This table collects 6 crystals of space group R-3m together with their volume per atom and density. The values come from calculations with PBEsol, run in Quantum ESPRESSO. The mean atomic mass is worked out from the formula, not from the calculations.

| crystal | volume per atom (Å³) | mean atomic mass (u) | density (g/cm³) |
|---|---|---|---|
| K4BeP2 | 30.96 | 32 | 1.7 |
| CsRbSnCl6 | 29.66 | 61 | 3.4 |
| Al4NiPtRu2 | 12.97 | 70 | 9.0 |
| Zr3Ta5C8 | 11.53 | 80 | 11.5 |
| Hf5CO4 | 11.65 | 97 | 13.8 |
| In | 26.12 | 115 | 7.3 |

Of all the crystals in the table, K4BeP2 has the largest volume per atom, 30.96 Å³, and Zr3Ta5C8 has the smallest, 11.53 Å³. The volume per atom and the density tend to move in opposite directions: where the volume per atom is larger, the density is mostly lower. Here is one case that does not fit: the volume per atom is 11.65 Å³ for Hf5CO4 and 11.53 Å³ for Zr3Ta5C8, while the density is 13.8 g/cm³ for Hf5CO4 and 11.5 g/cm³ for Zr3Ta5C8, so Hf5CO4 has the higher density of the two. Hf5CO4 has the larger volume per atom but also the heavier atoms, 97 u on average compared with 80 u for Zr3Ta5C8. The heavier atoms explain why Hf5CO4 ends up the denser of the two.